Listed here are 10 point defects in crystals that contain oxygen together with their gap between filled and empty levels and defect formation energy, each obtained from a PBE calculation in VASP.

```
crystal,crystal structure,defect,gap between filled and empty levels (eV),defect formation energy (eV)
SrTiO3,cubic perovskite,"Sr vacancy, cell of 34 atoms",0.00,8.28
SiO2,C2/c,"Li interstitial, cell of 25 atoms",0.00,2.34
Sc2O3,C2/m,"O vacancy (site 4 of 5), cell of 29 atoms",1.02,6.00
GaCuO2,P6_3/mmc,"O vacancy, cell of 31 atoms",1.16,4.36
KCaCO3F,P-6m2,"Ca interstitial, cell of 29 atoms",1.62,1.83
GaIn2BiO6,R3,"Bi-on-In antisite (site 1 of 2), cell of 30 atoms",1.83,1.16
HfTiPb2O6,P4mm,"O interstitial, cell of 31 atoms",2.72,1.37
ScGa3O6,Cm,"O vacancy (next to 3 Ga), cell of 29 atoms",2.76,3.99
Mg3ZnO4,R-3m,"Mg-on-Zn antisite, cell of 32 atoms",3.31,-2.91
ScAlO3,R3c,"Sc-on-Al antisite, cell of 40 atoms",4.48,-0.73
```

Taken as a whole, the table shows a tendency for the defect formation energy to be lower in crystals whose gap between filled and empty levels is larger. The O vacancy in GaCuO2 goes against this trend. Its gap between filled and empty levels is larger than that of the Li interstitial in SiO2, 1.16 eV against 0.00 eV. Yet its defect formation energy is higher, 4.36 eV against 2.34 eV. The defect formation energy is highest for the Sr vacancy in SrTiO3 and lowest for the Mg-on-Zn antisite in Mg3ZnO4, with values of 8.28 eV and -2.91 eV. Defect energies are for neutral defects, with atoms exchanged with the pure elements.